Crystals of space group P3m1 that contain nitrogen: Fermi velocity and lattice parameter a

The following table contains calculated values: the Fermi velocity and lattice parameter a of 8 crystals of space group P3m1 that contain nitrogen, obtained with SCAN in VASP.

| crystal | mean Fermi velocity (×10⁵ m/s) | a (Å) |
|---|---|---|
| EuSnN2 | 0.93 | 3.7035 |
| EuGeN2 | 0.94 | 3.4731 |
| EuSiN2 | 1.28 | 3.1614 |
| TaWN2 | 2.76 | 3.0224 |
| AlFeAsN | 3.34 | 3.4896 |
| NbVCN | 3.58 | 2.9315 |
| TaNbCN | 4.63 | 3.0126 |
| ZrWN | 6.41 | 3.1467 |

As the Fermi velocity increases, the lattice parameter a mostly decreases. Compare AlFeAsN with EuSiN2. The Fermi velocity is higher for AlFeAsN (3.34 ×10⁵ m/s, against 1.28 ×10⁵ m/s), while the lattice parameter a of AlFeAsN is larger (3.4896 Å, against 3.1614 Å).